This table collects 11 crystals that contain hydrogen. Their band gap and formation energy were calculated with VASP at the HSE06 level. Unlike the other columns, the mean atomic mass is worked out from the formula alone.

| crystal | structure | band gap (eV) | mean atomic mass (u) | formation energy (eV/atom) |
|---|---|---|---|---|
| RbGaSbH | P3m1 | 1.378 | 69 | −0.380 |
| GaHO2 | R-3m | 2.526 | 26 | −0.643 |
| Ca4H7F | P-43m | 2.169 | 16 | −1.024 |
| Na2InH4IO4 | P4/nmm | 4.416 | 30 | −1.335 |
| Na2InH4BrO4 | P4/nmm | 4.784 | 26 | −1.385 |
| Na2InH4ClO4 | P4/nmm | 5.194 | 22 | −1.405 |
| Na2InH4O4F | P4/nmm | 5.053 | 21 | −1.516 |
| Na4InBH8Cl2O8 | P-4m2 | 5.469 | 18 | −1.536 |
| GaHO2 | Pnma | 5.472 | 26 | −1.660 |
| Na2BH4ClO4 | P4/nmm | 6.609 | 13 | −1.668 |
| Ca4H3F5 | P-43m | 6.352 | 22 | −2.768 |

Among the crystals in the table, Na2BH4ClO4 has the largest band gap at 6.609 eV, and RbGaSbH has the smallest at 1.378 eV. Looking at band gap and formation energy side by side, most crystals with a larger band gap show a lower formation energy. The trend does not hold for GaHO2 (R-3m) and Ca4H7F. GaHO2 (R-3m) has a larger band gap than Ca4H7F (2.526 eV and 2.169 eV). Its formation energy of −0.643 eV/atom is still higher than the −1.024 eV/atom of Ca4H7F.